This table holds the change in volume per atom, distance to the site's neighbours and substitution energy for 9 lanthanum-doped crystals that contain oxygen. None of it is measured: the numbers were computed with PET-MAD-S 1.6, using UPET 0.3.1.

\begin{tabular}{lrrrrr}
\hline
crystal & crystal structure & defect & change in volume (\%) & mean distance to neighbours (Å) & substitution energy (eV) \\
\hline
MgZnO2 & Cm & La-doped, cell of 24 atoms & 5.909 & 2.2680 & 0.6 \\
Mg2Zn3CdO6 & Cm & La-doped, cell of 36 atoms & 3.637 & 2.2745 & -0.4 \\
YAuO2 & P6\_3/mmc & La-doped, cell of 32 atoms & 2.081 & 2.4017 & 0.6 \\
Sr2TiRuO6 & P4/mmm & La-doped, cell of 40 atoms & 0.333 & 2.7203 & -1.9 \\
SrTiO3 & cubic perovskite & La-doped, cell of 40 atoms & 0.249 & 2.7200 & -1.1 \\
Sr2TiNbO6 & I4/m & La-doped, cell of 30 atoms & 0.196 & 2.7873 & -0.1 \\
BaSrZrGeO6 & F-43m & La-doped, cell of 40 atoms & -0.417 & 2.7554 & -1.1 \\
BaSrIn2O5 & Cc & La-doped, cell of 36 atoms & -0.742 & 2.6462 & -1.3 \\
BaTiO3 & R3m & La-doped, −1.6\% biaxial strain in the (0001) plane, cell of 35 atoms & -1.417 & 2.7513 & -1.2 \\
\hline
\end{tabular}

- The change in volume per atom and the distance to the site's neighbours mostly move in opposite directions here, with a few crystals out of step.
- Take La-doped Sr2TiRuO6 (change in volume per atom 0.333 %, distance to the site's neighbours 2.7203 Å) and La-doped BaSrIn2O5 (change in volume per atom -0.742 %, distance to the site's neighbours 2.6462 Å). The first has the larger change in volume per atom, but its distance to the site's neighbours is larger, which goes against the trend.
- The distance to the site's neighbours ranges from 2.2680 Å for La-doped MgZnO2 up to 2.7873 Å for La-doped Sr2TiNbO6.